The table lists the outward shift of the neighbours and gap between filled and empty levels of 12 point defects in crystals that contain silicon, as calculated with PBEsol in the unnamed plane-wave code.

| crystal | crystal structure | defect | mean outward shift of neighbours (Å) | gap between filled and empty levels (eV) |
|---|---|---|---|---|
| SiGe13 | R3m | Ge vacancy (site 10 of 13), cell of 41 atoms | −0.4 | 0.000 |
| Si9GeSn2 | P31m | Si vacancy (next to 1 Ge, 1 Si and 2 Sn), cell of 35 atoms | −0.3 | 0.000 |
| SiGe7 | Pmn2_1 | Ge vacancy (site 2 of 7), cell of 31 atoms | −0.3 | 0.000 |
| SiSn | Imm2 | Si-on-Sn antisite (site 2 of 3), cell of 30 atoms | −0.2 | 0.000 |
| Si15Ge | Cm | Si vacancy (site 3 of 15), cell of 47 atoms | −0.1 | 0.000 |
| Co3IrSi4 | R3 | Co vacancy, cell of 31 atoms | 0.0 | 0.000 |
| In2CdSiAs4 | I-42m | Cd-on-In antisite, cell of 32 atoms | 0.0 | 0.000 |
| BaSi2 | P4_332 | Si vacancy, cell of 47 atoms | 0.0 | 0.000 |
| SiGeO4 | Cmmm | Ge-on-Si antisite, cell of 24 atoms | 0.1 | 2.952 |
| SiGeSnN4 | Pm | Sn-on-Ge antisite (site 1 of 2), cell of 28 atoms | 0.1 | 1.294 |
| Si3SnC4 | P3m1 | Si-on-C antisite (site 3 of 4), −1.5% biaxial strain in the (0001) plane, cell of 32 atoms | 0.2 | 0.172 |
| SiC | P6_3mc | Si vacancy (site 3 of 3), cell of 47 atoms | 0.3 | 0.427 |

Among the crystals listed, the Si vacancy in SiC has the largest outward shift of the neighbours, at 0.3 Å, and the Ge vacancy in SiGe13 the smallest, at −0.4 Å. The outward shift of the neighbours is mostly larger where the gap between filled and empty levels is larger. Against this trend, the outward shift of the neighbours of the Ge-on-Si antisite in SiGeO4 (0.1 Å) is smaller than that of the Si vacancy in SiC (0.3 Å), even though the gap between filled and empty levels of the Ge-on-Si antisite in SiGeO4 (2.952 eV) is larger than that of the Si vacancy in SiC (0.427 eV). When the 6 crystals that contain germanium are taken separately, their mean outward shift of the neighbours is −0.1 Å, against 0.0 Å for all others.